I calculated density and volume per atom for 6 crystals that contain sulfur with PBE, using the unnamed plane-wave code. The results are collected in the table below. The column with the mean atomic mass comes from the formulas, not from the calculations.

| crystal | mean atomic mass (u) | density (g/cm³) | volume per atom (Å³) |
|---|---|---|---|
| Ti5Si2S (I4/mcm) | 41 | 4.5 | 14.99 |
| RuS2 (Pa-3) | 55 | 6.1 | 15.02 |
| ScGa5S (P4/mmm) | 61 | 5.1 | 19.88 |
| SiTeS (P4/mmm) | 63 | 4.8 | 21.78 |
| RbCuS2 (P4/mmm) | 53 | 3.3 | 26.94 |
| Cd2S5 (P1) | 55 | 2.7 | 34.26 |

Sorting by density shows a tendency: the crystals with a higher density mostly have a smaller volume per atom. ScGa5S and Ti5Si2S are an exception. ScGa5S has the higher density (5.1 g/cm³ against 4.5 g/cm³). Yet its volume per atom is larger, at 19.88 Å³ against 14.99 Å³.

ScGa5S has the larger volume per atom but is still denser than Ti5Si2S. The reason is the mass: its atoms weigh 61 u on average, against 41 u for Ti5Si2S, and density is mean atomic mass divided by volume per atom. The largest value of volume per atom in this set, 34.26 Å³, is that of Cd2S5. The smallest, 14.99 Å³, is that of Ti5Si2S.